This table gives the mean nearest-neighbour distance, electron affinity and ionisation energy of 10 sheets that contain hafnium, as obtained from r2SCAN calculations carried out in VASP 6.6.1.

```
crystal     mean nearest-neighbour distance (Å)  electron affinity (eV)  ionisation energy (eV)
ZrHfSn2S8                                2.5407                   5.284                    6.96
Zr2HfS6                                  2.5481                   5.179                    6.78
ZrHf3S8                                  2.5422                   5.139                    6.75
ZrHf2Se2S4                               2.5703                   5.056                    6.34
ZrHf3Se8                                 2.6710                   5.004                    5.95
Hf2Se3S                                  2.6023                   4.938                    6.08
HfSe2                                    2.6698                   4.901                    5.94
Hf2TeSe2S                                2.6378                   4.805                    5.28
Hf4Te5Se3                                2.7567                   4.744                    4.91
Hf3Te2Se3S                               2.6698                   4.740                    5.14
```

Looking down the table, one sees that the electron affinity mostly follows the ionisation energy: crystals with a higher ionisation energy usually have a larger electron affinity. A comparison of Hf2Se3S with ZrHf3Se8 runs against this tendency: Hf2Se3S has a higher ionisation energy (6.08 eV against 5.95 eV), and yet its electron affinity, 4.938 eV, is smaller than the 5.004 eV of ZrHf3Se8.